# Crystals of space group P4/nmm that contain sulfur: computed densities of states near the Fermi level

Below are 6 crystals of space group P4/nmm that contain sulfur with their densities of states near the Fermi level. The values were calculated with r2SCAN, using VASP. The mean atomic masses are taken from the formulas and were not calculated.

```json
[
  {"crystal": "TiS", "DOS within 0.2 eV of the Fermi level (states/eV per atom)": 0.803, "mean atomic mass (u)": 40.0},
  {"crystal": "Zn2SeS", "DOS within 0.2 eV of the Fermi level (states/eV per atom)": 0.156, "mean atomic mass (u)": 60.4},
  {"crystal": "LuS2", "DOS within 0.2 eV of the Fermi level (states/eV per atom)": 0.127, "mean atomic mass (u)": 79.7},
  {"crystal": "LaZnSbS", "DOS within 0.2 eV of the Fermi level (states/eV per atom)": 0.103, "mean atomic mass (u)": 89.5},
  {"crystal": "PtSO", "DOS within 0.2 eV of the Fermi level (states/eV per atom)": 0.539, "mean atomic mass (u)": 81.0},
  {"crystal": "ZrS", "DOS within 0.2 eV of the Fermi level (states/eV per atom)": 0.620, "mean atomic mass (u)": 61.6}
]
```

On the whole, the density of states near the Fermi level is lower where the mean atomic mass is higher. An exception is PtSO: its mean atomic mass is higher than that of Zn2SeS (81.0 u against 60.4 u), yet its density of states near the Fermi level is higher (0.539 states/eV per atom against 0.156 states/eV per atom).

The mean atomic mass of Zn2SeS is 60.4 u, that of ZrS 61.6 u, almost equal. Their densities of states near the Fermi level differ clearly, 0.156 states/eV per atom against 0.620 states/eV per atom. Of the crystals in the table, TiS has the highest density of states near the Fermi level, 0.803 states/eV per atom, and LaZnSbS the lowest density of states near the Fermi level, 0.103 states/eV per atom.